### Poisson's ratio and Debye temperature computed for a set of crystals that contain silicon

This table gives computed Poisson's ratio and Debye temperature for 8 crystals that contain silicon. The calculations used PET-OMat-S as implemented in UPET. We list the mean atomic mass for reference. It derives from the formula, not from the calculations.

| crystal | Poisson's ratio | elastic Debye temperature (K) | mean atomic mass (u) |
|---|---|---|---|
| CrSi2 (P6_422) | 0.22 | 753.8 | 36.1 |
| SiGe (C2/m) | 0.21 | 436.5 | 50.4 |
| Ti2TaVSi4Ge4 (C222) | 0.21 | 515.8 | 60.9 |
| NbPdSi2 (Pmma) | 0.32 | 380.0 | 63.9 |
| Sc2TaNbRu4Si4 (Pm) | 0.31 | 427.9 | 73.4 |
| NiPtSiGe (Pm) | 0.33 | 324.9 | 88.6 |
| CoPtSiGe (P2_1) | 0.36 | 295.7 | 88.7 |
| HfIrSi2 (Pmma) | 0.32 | 311.3 | 106.7 |

In most cases, the crystals with a higher Debye temperature have a lower mean atomic mass. Ti2TaVSi4Ge4 and SiGe form an exception. Ti2TaVSi4Ge4 leads in Debye temperature, with 515.8 K against 436.5 K. Its mean atomic mass is higher nonetheless, with 60.9 u against 50.4 u.